# The longitudinal speed of sound, Poisson's ratio, mean nearest-neighbour distance and elastic constant C44 of crystals that contain lanthanum from calculation

Calculated values of longitudinal speed of sound, Poisson's ratio, mean nearest-neighbour distance and elastic constant C44 for 10 crystals that contain lanthanum are collected in the table. All calculations used PET-OMat-S and were run in UPET.

| crystal | structure | longitudinal speed of sound (km/s) | Poisson's ratio | mean nearest-neighbour distance (Å) | C44 (GPa) |
|---|---|---|---|---|---|
| Ba2LaVO6 | I4/m | 5.36 | 0.365 | 2.1549 | 16.6 |
| LaLuO3 | P-6m2 | 4.94 | 0.359 | 2.2981 | 19.2 |
| LaHS | P4/nmm | 5.01 | 0.260 | 2.6390 | 45.5 |
| La2AlGaNi8 | P-6m2 | 5.01 | 0.314 | 2.5261 | 54.0 |
| LaSc2FeO6 | R3 | 6.72 | 0.319 | 2.0973 | 55.8 |
| LaYRh6Sn4 | P6/mmm | 4.77 | 0.286 | 2.7725 | 59.1 |
| La2TiFeO6 | Fm-3m | 6.17 | 0.289 | 2.1075 | 64.5 |
| La2FeCoO6 | Fm-3m | 6.54 | 0.268 | 2.0753 | 85.3 |
| LaVN2 | P4/mmm | 6.15 | 0.289 | 2.3434 | 93.6 |
| La2AlFeO6 | P4/mmm | 6.38 | 0.168 | 2.0637 | 115.0 |

At the top of the mean nearest-neighbour distance scale stands LaYRh6Sn4 with 2.7725 Å, at the bottom La2AlFeO6 with 2.0637 Å. Ordered by mean nearest-neighbour distance, the crystals fall roughly into the reverse order of longitudinal speed of sound. One departure from this trend concerns LaSc2FeO6 and La2AlFeO6. Although the mean nearest-neighbour distance of LaSc2FeO6 is larger (2.0973 Å versus 2.0637 Å), its longitudinal speed of sound is higher (6.72 km/s versus 6.38 km/s).

The calculations leave open whether each of these crystals can be made, and several exist only as theoretical structures.